**Films that contain arsenic and their calculated electron affinity, mean nearest-neighbour distance, band gap and ionisation energy**

The following table presents calculated values of the electron affinity, mean nearest-neighbour distance, band gap and ionisation energy for 9 films that contain arsenic. The calculations were performed in the unnamed code with PBE.

\begin{tabular}{lrrrrrr}
\hline
crystal & crystal structure & film & electron affinity (eV) & mean nearest-neighbour distance (Å) & band gap (eV) & ionisation energy (eV) \\
\hline
In4SbAs3(11-20) & P3m1 & 4.4 Å & 3.52 & 2.65 & 1.680 & 5.201 \\
AlAs(10-10) & wurtzite & 10.4 Å & 3.77 & 2.44 & 1.573 & 5.340 \\
GaAs(110) & zinc blende & 4.1 Å & 3.71 & 2.43 & 1.506 & 5.218 \\
Al3As2P(11-20) & P3m1 & 8.0 Å & 4.25 & 2.40 & 1.235 & 5.481 \\
Al4GaAs4P(11-20) & R3m & 8.0 Å & 4.17 & 2.43 & 1.175 & 5.344 \\
GaInAsP(010) & Cm & 10.3 Å & 4.03 & 2.46 & 1.069 & 5.102 \\
InAs(110) & zinc blende & 15.3 Å & 4.44 & 2.66 & 0.391 & 4.833 \\
Al2BiAs(11-20) & P3m1 & 6.4 Å & 4.38 & 2.54 & 0.295 & 4.676 \\
Ga2InAs3(010) & Imm2 & 6.2 Å & 4.74 & 2.51 & 0.239 & 4.979 \\
\hline
\end{tabular}

The mean nearest-neighbour distance ranges from 2.40 Å for Al3As2P(11-20) to 2.66 Å for InAs(110). In most cases, a higher ionisation energy is accompanied by a smaller mean nearest-neighbour distance. In4SbAs3(11-20) departs from this tendency: its ionisation energy is higher than that of Ga2InAs3(010) (5.201 eV against 4.979 eV), yet its mean nearest-neighbour distance is larger (2.65 Å against 2.51 Å).